The table lists 13 films with (100) faces that contain oxygen with their electron affinity, minimum direct gap and ionisation energy. All values were calculated with HSE06 in VASP 6.6.1. Structural relaxation was done first, with PBEsol, not with the method used for the values here.

```
crystal            crystal structure                    film  electron affinity (eV)  minimum direct gap (eV)  ionisation energy (eV)
La2Zn2BiSbO2(100)                  –  8 Å, Bi at the surface                     2.2                      0.9                   3.072
Zr5Ti5S2O18(100)                   –  10 Å, S at the surface                     4.3                      3.8                   8.063
HfTiO4(100)                       C2                   4.8 Å                     3.5                      5.6                   9.090
GaPO4(100)                       I-4                   9.9 Å                     4.7                      5.1                   9.756
La2Zn2SbAsO2(100)                  –  8 Å, As at the surface                     1.7                      1.5                   3.209
Sn5S2O8(100)                       –  12 Å, S at the surface                     5.9                      0.7                   6.577
GeO2(100)                     rutile                   4.4 Å                     5.6                      4.5                   9.890
Y2TeO2(100)                   I4/mmm                   3.9 Å                     2.9                      2.0                   4.967
ScInO3(100)                     C2/m                  11.5 Å                     3.6                      3.7                   7.195
ThZrAg2P2O2(100)                   –  8 Å, Zr at the surface                     3.5                      0.8                   4.153
LaTaSi2O8(100)                 I-4m2                   6.9 Å                     3.6                      4.8                   8.336
SiO2(100)                   P4_12_12                  10.0 Å                     4.7                      3.9                   8.608
TeO2(100)                   P4_32_12                   9.6 Å                     2.6                      3.9                   6.479
```

Of all the crystals here, Sn5S2O8(100) has the largest electron affinity: 5.9 eV. At the other end sits La2Zn2SbAsO2(100), with 1.7 eV. Compare the electron affinity with the ionisation energy. In most cases the crystal whose electron affinity is larger also has the higher ionisation energy. Sn5S2O8(100) and HfTiO4(100) break the pattern. With 5.9 eV against 3.5 eV, Sn5S2O8(100) has the larger electron affinity. Its ionisation energy of 6.577 eV is lower than the 9.090 eV of HfTiO4(100). 3 crystals in the table contain lanthanum. Their mean electron affinity is 2.5 eV. The rest average 4.1 eV.